The table below lists the work function and density of states near the Fermi level of 8 films with (110) faces that contain silicon, all of which I calculated with PBE in CP2K 2026.2.

| crystal | crystal structure | film | work function (eV) | DOS within 0.2 eV of the Fermi level (states/eV per atom) |
|---|---|---|---|---|
| HfTiSi2Ge2(110) | F222 | 8.7 Å | 4.143 | 0.59 |
| Co3Ir2Si5(110) | – | 10 Å, Ir at the surface | 4.712 | 0.40 |
| Ni2IrRuSi4(110) | – | 8 Å, Ir at the surface | 4.964 | 0.45 |
| Si4SeO7(110) | – | 12 Å, Se at the surface | 3.362 | 0.10 |
| CoSi2(110) | fluorite | 11.4 Å | 4.903 | 0.49 |
| TiSi(110) | – | 7 Å, Si at the surface | 4.514 | 0.92 |
| Ti2SiB(110) | – | 7 Å, B at the surface | 4.165 | 0.77 |
| TiNbSi4(110) | F222 | 6.2 Å | 4.213 | 0.59 |

I found the highest density of states near the Fermi level for TiSi(110), at 0.92 states/eV per atom, while the lowest belongs to Si4SeO7(110), at 0.10 states/eV per atom. As far as this table shows, the density of states near the Fermi level does not follow the work function in any obvious way. The 4 crystals that contain titanium have a mean density of states near the Fermi level of 0.72 states/eV per atom, while the others have a mean of 0.36 states/eV per atom.